## Crystals of three elements: maximum zone-centre phonon frequency without LO shift and volume per atom

This table lists 13 crystals of three elements with their maximum zone-centre phonon frequency without LO shift and volume per atom. All values were calculated with PBEsol in VASP 6.6.1.

```
crystal     structure  max. phonon at Γ, no LO shift (cm⁻¹)  volume per atom (Å³)
BaIBr    half-Heusler                                  94.7                  41.7
HgSnS2          P-4m2                                 243.5                  29.1
LiScTe4        P2_1/c                                 289.4                  28.0
NaSrHg2       Heusler                                 144.7                  27.5
Ga4Sb3P         P-4m2                                 309.4                  26.2
CdCN2           I-42d                                2086.2                  16.8
ZrSiS          P4/nmm                                 363.4                  16.6
InNiAu2          Pmmm                                 174.8                  16.1
AlCoRu   half-Heusler                                 315.9                  15.0
Cu3IO           Pm-3m                                 313.5                  14.4
SrTiN2         P4/nmm                                 811.7                  14.2
AlBN2              C2                                1296.1                   8.9
Al2GaN3        I4/mmm                                 709.0                   8.7
```

- On the whole, volume per atom and maximum zone-centre phonon frequency without LO shift move in opposite directions: where the volume per atom is larger, the maximum zone-centre phonon frequency without LO shift tends to be lower.
- Against this tendency, CdCN2 has a larger volume per atom than Cu3IO (16.8 Å³ against 14.4 Å³) but a higher maximum zone-centre phonon frequency without LO shift (2086.2 cm⁻¹ against 313.5 cm⁻¹).
- Ga4Sb3P and InNiAu2 form a further exception. The volume per atom of Ga4Sb3P, 26.2 Å³, is larger than the 16.1 Å³ of InNiAu2, whereas the maximum zone-centre phonon frequency without LO shift of Ga4Sb3P, 309.4 cm⁻¹, is higher than the 174.8 cm⁻¹ of InNiAu2.
- With volume per atom values of 16.8 Å³ and 16.6 Å³, CdCN2 and ZrSiS are almost alike in this respect. Their maximum zone-centre phonon frequency without LO shift, however, differs clearly, at 2086.2 cm⁻¹ and 363.4 cm⁻¹.
- Of all entries, BaIBr has the largest volume per atom (41.7 Å³) and Al2GaN3 the smallest (8.7 Å³).